## Data set of crystals that contain silicon with Young's modulus and minimum optical phonon frequency

In this table, 8 crystals that contain silicon appear with their Young's modulus and minimum optical phonon frequency. None of the numbers were measured. All were calculated with PET-OMat-S in UPET.

```
crystal             Young's modulus (GPa)  min. optical phonon at Γ (cm⁻¹)
Ti3SiC4 (P-43m)                       125                           210.75
Ni3Cu3Si2 (Pmm2)                      145                           114.87
CoNi2Mo2Si4 (P3m1)                    143                           106.57
MgCo6Si6 (P6/mmm)                     266                          −107.28
Mg4SiSn3P8 (P3m1)                      59                            45.63
CaZrCo4Si4 (C2/m)                     225                           132.80
TiPtSi4 (R-3m)                        128                            76.18
W3Si4Ge2 (C2/m)                       345                           106.81
```

Between Young's modulus and minimum optical phonon frequency there is no evident trend across the listed crystals. Of all entries, Ti3SiC4 has the highest minimum optical phonon frequency (210.75 cm⁻¹) and MgCo6Si6 the lowest (−107.28 cm⁻¹). Imaginary phonon frequencies are listed as negative numbers in this table. Any such entry shows that the structure is unstable as given.